Change in volume per atom and distance to the site's neighbours computed for a set of point defects in crystals that contain tin

This table records the change in volume per atom and distance to the site's neighbours obtained for 8 point defects in crystals that contain tin. All values were calculated with PBE+D3 in SIESTA 5.4.2.

```
crystal,crystal structure,defect,change in volume (%),mean distance to neighbours (Å)
SiGe2Sn3N8,Pm,12.5% S,11.07,2.363
GeSnO4,Cmmm,"Bi-doped, cell of 24 atoms",7.05,2.209
Cu2ZnSnS4,I-4,25% Cl,5.02,2.598
BaSn2PbO6,Amm2,8.33% F,4.99,2.308
SnSeS,P-3m1,"I-doped, cell of 24 atoms",3.41,3.072
SnSiO4,Cmmm,"Sb-doped, cell of 24 atoms",1.90,2.113
Mg6ZnSnO8,C2/m,8.33% Al,0.66,1.946
Rb2SnF6,P-3m1,"Ba-doped, cell of 27 atoms",-1.27,2.896
```

In these results, distance to the site's neighbours and change in volume per atom did not appear to be related in any clear way. At 11.07 %, SiGe2Sn3N8 with 12.5% S showed the largest change in volume per atom of the table. Ba-doped Rb2SnF6 showed the smallest change in volume per atom, at -1.27 %.